## Computed work function and density of states near the Fermi level of films that contain hafnium

For 7 films that contain hafnium we compute the work function and density of states near the Fermi level with HSE06 in the unnamed plane-wave code. The table gives the values. We first relax all structures with r2SCAN and then run the calculations on them.

```
crystal,crystal structure,film,work function (eV),DOS within 0.2 eV of the Fermi level (states/eV per atom)
Hf2TiN3(100),P2_1/m,16.2 Å,3.94,0.29
Hf2Ta3(001),C2/m,8.7 Å,3.37,0.75
HfTiNbN3(11-20),P3m1,7.7 Å,3.05,0.29
Hf2NbVN4(010),Cm,7.8 Å,3.50,0.24
Hf2Ti2C3N(11-20),R-3m,6.3 Å,3.03,0.30
HfCu2P2(10-11),P-3m1,8.6 Å,5.47,0.32
HfN(10-10),NiAs type,10.8 Å,3.89,0.30
```

In this table the density of states near the Fermi level and the work function show no clear relation. Among the crystals, Hf2Ta3(001) reaches the highest density of states near the Fermi level with 0.75 states/eV per atom, while Hf2NbVN4(010) shows the lowest density of states near the Fermi level with 0.24 states/eV per atom.